# Calculated mean nearest-neighbour distance and density of crystals of three elements

Collected here are the mean nearest-neighbour distance and density of 14 crystals of three elements, as obtained from PET-OMat-S calculations in UPET. Derived from the formula alone, the mean atomic mass is not a calculated result.

```
crystal    structure  mean atomic mass (u)  mean nearest-neighbour distance (Å)  density (g/cm³)
Ba3BiP      P6_3/mmc                 130.4                                 3.25              5.1
Hg4SeS3         Amm2                 122.2                                 2.61              7.3
Ta3VN2          P3m1                 103.6                                 2.13             13.4
Ba3Al2Sn2       Immm                 100.5                                 3.10              4.6
GePbC           P3m1                  97.3                                 2.19              7.9
AlGaAg          R-3m                  68.2                                 2.64              5.8
B3BiAs2         P3m1                  65.2                                 2.12              6.6
Zr3NbN4       P4/mmm                  52.8                                 2.24              7.4
Ti3Al11W2       P4mm                  50.5                                 2.73              5.4
CdSnF6           R-3                  43.1                                 2.04              4.3
Ca2SnO4         Pbam                  37.6                                 2.18              4.6
MgZn3O4           Cc                  35.6                                 2.00              4.8
YAl2N3          Pmmm                  30.8                                 2.15              4.7
NaSi2N3       Cmc2_1                  20.2                                 1.84              3.1
```

At one end of the range lies Ba3BiP, with a mean nearest-neighbour distance of 3.25 Å. At the other lies NaSi2N3, with 1.84 Å. A tendency can be seen for the mean nearest-neighbour distance to be larger in crystals whose mean atomic mass is higher. Compared with Ti3Al11W2, Ta3VN2 has the higher mean atomic mass (103.6 u against 50.5 u). Even so, its mean nearest-neighbour distance is smaller: 2.13 Å against 2.73 Å.